The following data cover 17 crystals of three elements. For each, the table gives the longitudinal speed of sound, density and elastic constant C12, calculated with MACE-MPA-0 in MACE.

```
crystal,structure,longitudinal speed of sound (km/s),density (g/cm³),C12 (GPa)
Mg6TeS5,P3m1,5.368,2.4,39.1
Mg4TeSe3,P-43m,4.544,3.3,38.7
Ca4BiAs,I4mm,4.011,4.0,14.8
ScAlO3,cubic perovskite,9.598,4.2,114.1
Cu3Sb2P4,P-43m,4.240,4.8,55.0
Zn2CdO3,P6_3mc,5.078,5.8,87.0
ZnHg2S3,P3m1,3.471,6.3,37.7
MnTlF3,cubic perovskite,3.823,6.5,41.9
Hg3Te2Se,P3m1,2.766,7.4,28.4
ZnCd4O5,I4/m,4.998,7.7,101.1
AlInNi2,P4/mmm,5.186,7.7,66.6
Al2RhRu,P4/mmm,6.953,7.9,124.6
NiCuSn2,P3m1,4.048,8.1,78.4
Zr3Hf2N5,I4/mmm,6.663,9.7,217.5
GaPd5P,P4/mmm,4.801,9.9,134.6
TaMoC2,P4/mmm,7.396,11.5,319.2
FeCoPt,I4mm,4.849,13.1,77.5
```

As a rule, crystals with a higher elastic constant C12 also have a higher longitudinal speed of sound, though the tendency is not strict. One exception is NiCuSn2. Its elastic constant C12 is higher than that of Mg6TeS5 (78.4 GPa against 39.1 GPa), yet its longitudinal speed of sound is lower (4.048 km/s against 5.368 km/s). Another case that does not follow the tendency involves GaPd5P and AlInNi2. With 134.6 GPa, the elastic constant C12 of GaPd5P is higher than the 66.6 GPa of AlInNi2, while the longitudinal speed of sound of GaPd5P is lower, 4.801 km/s against 5.186 km/s.